## Longitudinal speed of sound and entropy at 298 K for a set of crystals that contain lead

The table lists the longitudinal speed of sound and entropy at 298 K of 11 crystals that contain lead. All values were calculated with PET-OMAD-S in UPET 0.3.1.

```
crystal             longitudinal speed of sound (km/s)  entropy at 298 K (J/(K·mol of atoms))
PbSb2O6 (P-31m)                                  4.738                                  22.70
Ta2PbO6 (P-31m)                                  4.245                                  24.99
Ni3Pb (Cu3Au type)                               4.490                                  35.73
Mg8GePb3 (Pm-3m)                                 3.808                                  36.40
PbF2 (fluorite)                                  3.425                                  38.22
YPb3S4 (Pm-3m)                                   3.553                                  41.95
SrPb3S4 (Pm-3m)                                  3.663                                  43.21
CaPb (P4/mmm)                                    2.784                                  46.73
PbBr2 (Pnma)                                     2.033                                  53.26
LaSnPb2 (P4/mmm)                                 2.543                                  54.25
CdPb3Te4 (R-3m)                                  2.809                                  54.33
```

The longitudinal speed of sound tends to be lower in crystals whose entropy at 298 K is higher. The tendency does not hold for SrPb3S4 and PbF2. Although the entropy at 298 K of SrPb3S4 is higher (43.21 J/(K·mol of atoms) against 38.22 J/(K·mol of atoms)), its longitudinal speed of sound is higher (3.663 km/s against 3.425 km/s).